Listed here are 18 films that contain silicon together with their mean nearest-neighbour distance and surface energy, each obtained from a SevenNet-0 calculation in SevenNet 0.13.0.

```
crystal            crystal structure    film  mean nearest-neighbour distance (Å)  surface energy (J/m²)
SiGeO4(010)                       Pc  21.4 Å                                1.659                   1.41
Si2GeN4(010)                  P2_1/m   4.4 Å                                1.704                   2.39
SiGeC(010)                      C2/m   5.1 Å                                1.776                   0.55
Zn2SiO4(010)                    Pbam   4.7 Å                                1.837                   0.86
HfSiC2(11-20)                   P3m1   6.7 Å                                1.899                   2.04
Si4Ge2SnC3(11-20)                R3m   5.3 Å                                2.008                   0.64
ZnSiP2(110)                    I-42d  13.4 Å                                2.269                   0.63
Fe2Si(10-10)                   P-3m1   6.8 Å                                2.329                   1.76
Co2Pd4Si3(010)                  Amm2   5.2 Å                                2.356                   1.80
Pt2SiGe(100)                  Pmn2_1   5.5 Å                                2.393                   0.92
CrSi2(0001)                   P6_422   6.4 Å                                2.438                   1.70
HfTiSi2(010)                  P2_1/m   7.4 Å                                2.523                   1.89
TiSi2(010)                      Fddd   8.3 Å                                2.536                   1.42
Ti2Si3Ge(100)                     C2   4.2 Å                                2.546                   1.12
Ta2Si(101)                    I4/mcm   5.9 Å                                2.572                   2.38
ZrHfSi2(010)                  Pmc2_1  15.9 Å                                2.585                   2.11
TaSi2(0001)                   P6_422   4.4 Å                                2.594                   1.71
SrSi2(001)                    P4_132   8.1 Å                                2.663                   0.48
```

No crystal here exceeds Si2GeN4(010) in surface energy, and none falls below SrSi2(001), whose value of 0.48 J/m² compares with 2.39 J/m² for Si2GeN4(010). Across these crystals, knowing the mean nearest-neighbour distance says little about the surface energy. With a mean nearest-neighbour distance of 2.536 Å for TiSi2(010) and 2.572 Å for Ta2Si(101), the two are close in this respect, whereas the surface energy is 1.42 J/m² for TiSi2(010) and 2.38 J/m² for Ta2Si(101).